This page collects calculated Drude plasma energy, minimum optical phonon frequency and transverse speed of sound for 6 crystals of space group P4/mmm. The calculations used PBE as implemented in Quantum ESPRESSO 7.5.

```json
[
  {"crystal": "HfTiCN", "Drude plasma energy (eV)": 5.84, "min. optical phonon at Γ (cm⁻¹)": 217.2, "transverse speed of sound (km/s)": 4.46},
  {"crystal": "ZrTiN2", "Drude plasma energy (eV)": 7.60, "min. optical phonon at Γ (cm⁻¹)": 216.8, "transverse speed of sound (km/s)": 5.11},
  {"crystal": "TiTaCN", "Drude plasma energy (eV)": 7.48, "min. optical phonon at Γ (cm⁻¹)": 210.3, "transverse speed of sound (km/s)": 4.39},
  {"crystal": "ZrHfN2", "Drude plasma energy (eV)": 8.88, "min. optical phonon at Γ (cm⁻¹)": 171.8, "transverse speed of sound (km/s)": 3.84},
  {"crystal": "Al2NiRh", "Drude plasma energy (eV)": 5.20, "min. optical phonon at Γ (cm⁻¹)": 145.4, "transverse speed of sound (km/s)": 3.33},
  {"crystal": "PdPt", "Drude plasma energy (eV)": 7.36, "min. optical phonon at Γ (cm⁻¹)": 141.6, "transverse speed of sound (km/s)": 1.91}
]
```

Sorting by minimum optical phonon frequency roughly sorts by transverse speed of sound too: a higher minimum optical phonon frequency mostly goes with a higher transverse speed of sound. An exception appears with HfTiCN, whose minimum optical phonon frequency of 217.2 cm⁻¹ exceeds that of ZrTiN2 (216.8 cm⁻¹). Its transverse speed of sound, 4.46 km/s, is nevertheless lower than that of ZrTiN2, 5.11 km/s. Among the 3 crystals that contain titanium, the transverse speed of sound averages 4.65 km/s. The other crystals average 3.03 km/s. At the two ends of the transverse speed of sound range are ZrTiN2, with 5.11 km/s, and PdPt, with 1.91 km/s.